**How crystals of space group P4_2/nmc compare: mean nearest-neighbour distance and density**

Below are calculated mean nearest-neighbour distance and density for 9 crystals of space group P4_2/nmc. The calculations used PET-OMat-S and ran in UPET 0.3.1. The mean atomic mass is bookkeeping. It follows from the formula of each crystal.

| crystal | mean nearest-neighbour distance (Å) | density (g/cm³) | mean atomic mass (u) |
|---|---|---|---|
| HfO2 | 2.0603 | 10.36 | 70.2 |
| Zn3As2 | 2.4794 | 5.43 | 69.2 |
| Cd3As2 | 2.6849 | 5.93 | 97.4 |
| NaBH4 | 1.4307 | 1.13 | 6.3 |
| Nb4O5 | 2.1229 | 6.79 | 50.2 |
| ZrS2 | 2.5366 | 4.10 | 51.8 |
| ZrO2 | 2.0781 | 5.90 | 41.1 |
| ZrSe2 | 2.6709 | 5.61 | 83.1 |
| SnO2 | 2.0493 | 7.00 | 50.2 |

At the top for mean nearest-neighbour distance stands Cd3As2, with 2.6849 Å. At the bottom stands NaBH4, with 1.4307 Å. The mean nearest-neighbour distance and the mean atomic mass tend to rise together. Where the mean nearest-neighbour distance is larger, the mean atomic mass is usually higher too. Not every crystal fits. Nb4O5 has a larger mean nearest-neighbour distance than HfO2, 2.1229 Å against 2.0603 Å. Yet its mean atomic mass is lower, 50.2 u against 70.2 u. The mean nearest-neighbour distance climbs steadily in the series ZrO2 2.0781 Å, ZrS2 2.5366 Å, ZrSe2 2.6709 Å. Each step replaces one element with the next one down the same group.